# Computed surface energy and minimum direct gap for films that contain aluminium

Below are the surface energy and minimum direct gap of 15 films that contain aluminium, obtained from PBE calculations in the unnamed plane-wave code.

```
crystal           crystal structure    film  surface energy (J/m²)  minimum direct gap (eV)
Al2AsP(11-20)                   R3m   6.0 Å                    0.8                     0.37
Al2TeC(11-20)                   R3m   9.0 Å                    0.4                     0.64
Al4GaP5(100)                   Imm2   5.8 Å                    0.9                     0.64
AlGaPN(11-20)                   R3m   7.0 Å                    0.3                     0.73
AlGaIn2P4(010)                   Cm   6.1 Å                    0.7                     0.76
AlBAs2(11-20)                   R3m  13.0 Å                    0.5                     0.79
Al3SbAs2(11-20)                P3m1  10.3 Å                    0.6                     0.86
K2NaAlAs2(010)                 Ibam  22.7 Å                    0.2                     1.03
Al2Ga3Sb5(11-20)                R3m   4.4 Å                    0.4                     1.36
AlB2P3(110)                  Cmc2_1  15.5 Å                    1.1                     1.46
Al3AsN2(100)                   Imm2   6.6 Å                    0.9                     1.99
ScAl2InO6(001)               P2_1/c   5.1 Å                    0.9                     2.20
Al5As2P3(11-20)                 R3m   4.0 Å                    0.6                     2.21
AlAgTe2(11-20)                 R-3m   4.1 Å                    0.0                     2.25
AlGaO3(100)                    C2/m  17.9 Å                    0.4                     3.15
```

The lowest surface energy, 0.0 J/m², belongs to AlAgTe2(11-20), and the highest, 1.1 J/m², to AlB2P3(110). Knowing the surface energy of a crystal in this set says little about its minimum direct gap.